# The mean nearest-neighbour distance and energy above the bulk of sheets that contain antimony

The table below lists the mean nearest-neighbour distance and energy above the bulk of 10 sheets that contain antimony, all calculated with rVV10 in the unnamed code.

```
crystal,form,mean nearest-neighbour distance (Å),energy above the bulk (J/m²)
SnSb2Te2Se2,2 layers,2.979,0.55
GaGeSbTe4,2 layers,2.916,0.53
Sb2Se3,single layer,2.751,0.49
ScSbTe2Se,3 layers,2.892,0.49
GeSb2Te4,single layer,3.016,0.47
ScBiSb2Te6,3 layers,3.003,0.46
In2Bi2Sb2Te9,single layer,3.034,0.44
Bi3SbTe6,3 layers,3.119,0.42
Sb6Te4Se4S,single layer,2.949,0.42
Bi4Sb2Te9,single layer,3.105,0.41
```

The energy above the bulk and the mean nearest-neighbour distance mostly pull in opposite directions here: a higher energy above the bulk usually comes with a smaller mean nearest-neighbour distance. Not every crystal fits, though. GeSb2Te4 has a higher energy above the bulk than Sb6Te4Se4S (0.47 J/m² against 0.42 J/m²), yet a larger mean nearest-neighbour distance (3.016 Å against 2.949 Å). Looking down the energy above the bulk column, the largest value belongs to SnSb2Te2Se2 (0.55 J/m²) and the smallest to Bi4Sb2Te9 (0.41 J/m²). The 4 crystals that contain bismuth have a mean energy above the bulk of 0.43 J/m². The others average 0.49 J/m².